We used GPAW with LDA to calculate the lattice parameter c and volume per atom of 11 crystals of space group I4/mmm that contain tungsten. The table shows the values. Mean atomic masses are taken from the formulas, not from the calculations.

| crystal | mean atomic mass (u) | c (Å) | volume per atom (Å³) |
|---|---|---|---|
| WSi2 | 80.00 | 7.78 | 13.17 |
| WP2 | 81.93 | 7.78 | 13.23 |
| WGe2 | 109.70 | 8.14 | 14.61 |
| Al3W | 66.20 | 8.16 | 14.59 |
| VW2 | 139.54 | 9.18 | 14.36 |
| Re2W | 185.42 | 9.25 | 14.72 |
| WMo2 | 125.25 | 9.35 | 15.12 |
| W2Mo | 154.54 | 9.37 | 15.23 |
| NbW2 | 153.53 | 9.52 | 15.84 |
| TaW2 | 182.88 | 9.53 | 15.86 |
| WAs2 | 111.23 | 10.91 | 17.27 |

Going down the group, the lattice parameter c grows step by step: VW2 9.18 Å, NbW2 9.52 Å, TaW2 9.53 Å. Crystals with a larger volume per atom mostly have a larger lattice parameter c as well. Compare WGe2 and VW2. The volume per atom is 14.61 Å³ for WGe2 and 14.36 Å³ for VW2. The lattice parameter c of WGe2, 8.14 Å, is nevertheless smaller than that of VW2, 9.18 Å. LDA usually gives volumes slightly smaller than measured, and so densities slightly too high.